Table of lattice parameter c, lattice parameter b and density of states near the Fermi level for crystals of space group P2_1 that contain nickel

This table holds calculated lattice parameter c, lattice parameter b and density of states near the Fermi level for 10 crystals of space group P2_1 that contain nickel. The method is PBEsol, and the program is VASP 6.6.1.

```
crystal    c (Å)  b (Å)  DOS within 0.2 eV of the Fermi level (states/eV per atom)
InNi2Sb   5.2324   5.09                                                        0.5
NiMoSi2   4.7203   4.62                                                        0.4
Al2NiRu   4.7123   4.69                                                        0.5
NiRuSiGe  4.6936   4.64                                                        0.2
NiPdSi2   4.6399   4.86                                                        0.3
CoNiGe2   4.6069   4.61                                                        0.5
Ni2SiGe   4.5986   4.53                                                        0.4
Al2CoNi   4.5690   4.56                                                        0.8
CoNiSiGe  4.5259   4.53                                                        0.4
CoNiSi2   4.4227   4.42                                                        0.4
```

The lattice parameter c ranges from 4.4227 Å for CoNiSi2 up to 5.2324 Å for InNi2Sb. Crystals with a larger lattice parameter c mostly have a larger lattice parameter b too. NiPdSi2 and NiMoSi2 are one counterexample. The lattice parameter c of NiMoSi2 (4.7203 Å) is larger than that of NiPdSi2 (4.6399 Å), but the lattice parameter b of NiMoSi2 (4.62 Å) is smaller than that of NiPdSi2 (4.86 Å). Averaged over the 4 crystals that contain cobalt, the lattice parameter c is 4.5311 Å. Over the remaining ones it is 4.7662 Å.